Each row holds one of 9 point defects in crystals that contain tungsten. The columns give change in volume per atom and density of states near the Fermi level. The values come from calculations with r2SCAN in VASP 6.6.1.

```
crystal      crystal structure                      defect  change in volume (%)  DOS within 0.4 eV of the Fermi level (states/eV per atom)
TaVWN3                     P-6                      25% Nb                 -0.02                                                      0.526
W4MoN5                    Amm2                    12.5% Zr                  1.63                                                      0.471
Ti5W3Si6Ge2               Pmm2                    16.7% As                  1.45                                                      0.460
TaW2MoN4                 P-3m1  Bi-doped, cell of 32 atoms                  3.53                                                      0.418
W                          bcc                    6.25% Nb                  0.64                                                      0.400
TaWMo2N4                 P-6m2  Sn-doped, cell of 32 atoms                  2.39                                                      0.304
TaWMo2Si8                 Pmmm                    12.5% In                  5.88                                                      0.286
WMo6C7                   P-6m2                     5.56% V                 -0.51                                                      0.230
Al5CuWMo                P4/mmm  Pt-doped, cell of 32 atoms                  1.05                                                      0.220
```

The change in volume per atom does not follow the density of states near the Fermi level in any clear way here. In the table, 4 crystals contain tantalum. Their mean change in volume per atom is 2.94 %, against 0.85 % for the rest.